The table covers 12 films that contain tin. Its columns give the electron affinity, ionisation energy and minimum direct gap. Every value comes from a calculation with HSE06@PBE in GPAW. All structures had first been relaxed with PBEsol.

```
crystal	crystal structure	film	electron affinity (eV)	ionisation energy (eV)	minimum direct gap (eV)
Cs2SnCl6(110)	Fm-3m	11.0 Å	4.1	8.168	4.068
SnO2(001)	rutile	4.8 Å	5.6	7.624	2.280
Si5Sn(100)	I-4m2	4.0 Å, H-capped	2.9	5.112	2.235
ZrSnS4(110)	Imma	7.7 Å	4.9	6.764	1.879
Si3GeSn2(100)	Imm2	6.2 Å, H-capped	3.3	4.950	1.675
SnS(110)	Pnma	7.5 Å	3.9	5.515	1.635
Na2CdSnS4(001)	I-42m	6.6 Å	5.7	7.114	1.451
Sn2SeS(11-20)	R-3m	8.3 Å	3.6	4.810	1.299
GeSnTe2(010)	Cm	4.3 Å	3.6	4.636	1.079
PbSnS2(10-10)	R-3m	5.9 Å	3.8	4.793	1.005
Sn3TeSe3S2(110)	–	8 Å, Te at the surface	4.8	5.755	0.970
SnPbTe2(110)	–	10 Å, Sn at the surface	3.6	4.086	0.495
```

Na2CdSnS4(001) has the largest electron affinity in the table, at 5.7 eV. Si5Sn(100) has the smallest, at 2.9 eV. Crystals with a higher ionisation energy mostly have a larger electron affinity as well. Si5Sn(100) is an exception. Its ionisation energy is higher than that of GeSnTe2(010), 5.112 eV against 4.636 eV. Yet its electron affinity is smaller, 2.9 eV against 3.6 eV.